The calculations used PBEsol in VASP 6.6.1 and cover 11 single layers. For each, the table gives the mean nearest-neighbour distance and minimum direct gap.

```json
[
  {"crystal": "AgBiSb2Se6", "mean nearest-neighbour distance (Å)": 2.60, "minimum direct gap (eV)": 0.5},
  {"crystal": "HfSe3", "mean nearest-neighbour distance (Å)": 2.54, "minimum direct gap (eV)": 0.5},
  {"crystal": "Sb2As2Te5Se", "mean nearest-neighbour distance (Å)": 2.82, "minimum direct gap (eV)": 0.5},
  {"crystal": "LuNbBr2N2", "mean nearest-neighbour distance (Å)": 2.28, "minimum direct gap (eV)": 0.8},
  {"crystal": "InSb3S6", "mean nearest-neighbour distance (Å)": 2.62, "minimum direct gap (eV)": 1.2},
  {"crystal": "Mo2Te3Se", "mean nearest-neighbour distance (Å)": 2.61, "minimum direct gap (eV)": 1.2},
  {"crystal": "CdGe5O6", "mean nearest-neighbour distance (Å)": 1.97, "minimum direct gap (eV)": 1.3},
  {"crystal": "Y2TeSe2", "mean nearest-neighbour distance (Å)": 2.87, "minimum direct gap (eV)": 1.5},
  {"crystal": "W3SeS5", "mean nearest-neighbour distance (Å)": 2.41, "minimum direct gap (eV)": 1.9},
  {"crystal": "MgCdI4", "mean nearest-neighbour distance (Å)": 2.93, "minimum direct gap (eV)": 2.5},
  {"crystal": "HfSnO4", "mean nearest-neighbour distance (Å)": 2.09, "minimum direct gap (eV)": 3.2}
]
```

The minimum direct gap does not follow the mean nearest-neighbour distance in any clear way here. Separating the 3 crystals that contain antimony from the rest gives mean minimum direct gap values of 0.7 eV and 1.6 eV, respectively.